We begin with a table of 17 sulfur-doped crystals that contain oxygen. It shows the gap between filled and empty levels and change in volume per atom of each crystal, calculated in the unnamed plane-wave code with HSE06.

```
crystal    crystal structure                     defect  gap between filled and empty levels (eV)  change in volume (%)
MgWO4                   P2/c  S-doped, cell of 24 atoms                                      3.48                   9.8
BiVO4               I4_1/amd  S-doped, cell of 36 atoms                                      3.59                   6.8
Ca2SiO4               I4/mmm  S-doped, cell of 35 atoms                                      5.32                   6.2
ZrSiO4                I4_1/a  S-doped, cell of 24 atoms                                      4.30                   5.1
CaTiO3                  Pnma  S-doped, cell of 40 atoms                                      3.47                   4.6
LaVO4                 P2_1/c  S-doped, cell of 24 atoms                                      4.08                   4.3
LiTaO3                   R3c  S-doped, cell of 40 atoms                                      3.63                   3.7
Li7TaO6                   R3  S-doped, cell of 56 atoms                                      5.12                   3.5
ZnAg2SiO4                 Pc  S-doped, cell of 32 atoms                                      1.75                   3.2
CaV2O5                  Pmmn  S-doped, cell of 32 atoms                                      2.68                   3.1
Sr2Hf3O8                C2/m  S-doped, cell of 26 atoms                                      5.15                   2.9
NbAlO4                  C2/m  S-doped, cell of 48 atoms                                      4.09                   2.5
MgTi2O5                 Cmcm  S-doped, cell of 48 atoms                                      3.52                   2.5
Sr3MoO6               P2_1/c  S-doped, cell of 40 atoms                                      3.11                   2.5
AuO                   P2_1/c  S-doped, cell of 32 atoms                                      0.98                   2.3
MgAl2O4               spinel  S-doped, cell of 56 atoms                                      5.94                   2.2
CaV2O6                  C2/m  S-doped, cell of 54 atoms                                      3.37                   0.1
```

For the crystals listed, change in volume per atom and gap between filled and empty levels appear to be unrelated. The change in volume per atom ranges from 0.1 % for S-doped CaV2O6 to 9.8 % for S-doped MgWO4.